For 10 crystals of space group P4/mmm that contain cobalt, Young's modulus, elastic constant C33 and Poisson's ratio were calculated with MACE-MPA-0 in MACE and are tabulated below.

| crystal | Young's modulus (GPa) | C33 (GPa) | Poisson's ratio |
|---|---|---|---|
| Co2RuMo | 335 | 397 | 0.277 |
| TaCo6Mo | 310 | 342 | 0.274 |
| Al2CoRh | 272 | 312 | 0.270 |
| FeCoNi5Pd | 258 | 298 | 0.291 |
| NbAlCo2 | 229 | 350 | 0.311 |
| TiCo2W | 225 | 261 | 0.330 |
| Fe5Co3Pt2 | 220 | 256 | 0.317 |
| TaCo2Ag | 216 | 280 | 0.327 |
| TaAlCo2 | 186 | 259 | 0.350 |
| In2CoNi | 126 | 160 | 0.329 |

Where the elastic constant C33 is higher, the Young's modulus is usually higher too. One case against the tendency is NbAlCo2 versus Al2CoRh: elastic constant C33 350 GPa against 312 GPa, but Young's modulus 229 GPa against 272 GPa, so the Young's modulus of NbAlCo2 is lower. Values of Young's modulus run from 126 GPa (In2CoNi) up to 335 GPa (Co2RuMo).